The table lists the density of states near the Fermi level, net spin moment per atom, degree of spin polarisation near the Fermi level and formation energy of 7 crystals of space group Cmmm, calculated with PBE in Quantum ESPRESSO.

```
crystal  DOS within 0.2 eV of the Fermi level (states/eV per atom)  net moment per atom (μB)  degree of spin polarisation (%)  formation energy (eV/atom)
MnFe2                                                         1.20                       1.8                            53.08                       0.065
Fe5Pt                                                         0.58                       2.3                            49.30                      -0.067
MnCrO4                                                        0.31                       0.2                            77.31                      -1.782
Fe5Ni3                                                        0.79                       1.9                            55.99                      -0.011
LiFeH4                                                        0.44                       0.3                            86.44                       0.055
CoNi2Pd                                                       1.42                       0.9                            77.70                       0.067
FeCo2Ni                                                       0.91                       1.7                            67.74                       0.005
```

CoNi2Pd has the highest formation energy in the table, 0.067 eV/atom, and MnCrO4 the lowest, -1.782 eV/atom. Broadly, formation energy and density of states near the Fermi level rise together, so a higher formation energy usually means a higher density of states near the Fermi level. Compare LiFeH4 and Fe5Ni3: the formation energy is 0.055 eV/atom against -0.011 eV/atom, so higher for LiFeH4, but the density of states near the Fermi level of LiFeH4, 0.44 states/eV per atom, is lower than the 0.79 states/eV per atom of Fe5Ni3.